Listed below are 19 crystals that contain aluminium together with their Debye temperature, Young's modulus, maximum zone-centre phonon frequency without LO shift and minimum optical phonon frequency, as obtained from calculations with PET-OMat-S in UPET 0.3.1.

| crystal | structure | elastic Debye temperature (K) | Young's modulus (GPa) | max. phonon at Γ, no LO shift (cm⁻¹) | min. optical phonon at Γ (cm⁻¹) |
|---|---|---|---|---|---|
| YAl8Co4 | I4/mmm | 558.2 | 201.3 | 385 | 121 |
| Al6Cu2Ru | P-3m1 | 376.0 | 96.0 | 299 | 81 |
| HfTaAlC | P-3m1 | 412.5 | 254.4 | 640 | 54 |
| TiNbAl2 | Pmmm | 456.6 | 155.1 | 310 | 101 |
| LaCeAl2Si2 | Imm2 | 382.8 | 126.6 | 425 | 104 |
| Al2GaSb2As | Imm2 | 289.9 | 77.4 | 335 | 64 |
| Al2CoPt | Pmc2_1 | 332.1 | 140.5 | 349 | 71 |
| AlGa2Sb3 | I-4m2 | 262.1 | 73.9 | 321 | 57 |
| AlCuAg | half-Heusler | 124.6 | 16.7 | 225 | 160 |
| Al2In3Sb3As2 | Imm2 | 234.6 | 61.7 | 316 | 38 |
| GaAlAs2 | R3m | 348.1 | 98.3 | 347 | 64 |
| Al3Ga | Cmmm | 268.5 | 43.1 | 311 | 76 |
| Al6SbP5 | P3m1 | 451.4 | 101.8 | 449 | 45 |
| Al2Cu2Pt | R3m | 310.7 | 119.9 | 321 | 63 |
| AlFeBi2O6 | R3 | 378.7 | 144.0 | 665 | 83 |
| ThAl8Fe4 | I4/mmm | 507.0 | 201.2 | 349 | 107 |
| TaAlCoRu | P4mm | 381.8 | 218.8 | 358 | 141 |
| Al2CuAg | R3m | 363.1 | 116.8 | 324 | 68 |
| Al3AsP2 | P-4m2 | 472.2 | 110.8 | 461 | 71 |

- Among the entries, HfTaAlC has the highest Young's modulus, at 254.4 GPa, and AlCuAg has the lowest Young's modulus, at 16.7 GPa.
- In general, the Young's modulus is higher where the Debye temperature is higher.
- The trend does not hold for all pairs. The Debye temperature of Al6SbP5 is higher than that of Al2CoPt (451.4 K against 332.1 K), but its Young's modulus is lower (101.8 GPa against 140.5 GPa).
- A similar Debye temperature does not imply a similar Young's modulus. For Al6Cu2Ru and TaAlCoRu, the Debye temperature is 376.0 K and 381.8 K, respectively, while the Young's modulus is 96.0 GPa and 218.8 GPa.
- A comparison of group means shows that the 3 crystals that contain cobalt average 186.9 GPa in Young's modulus, and the others 112.4 GPa.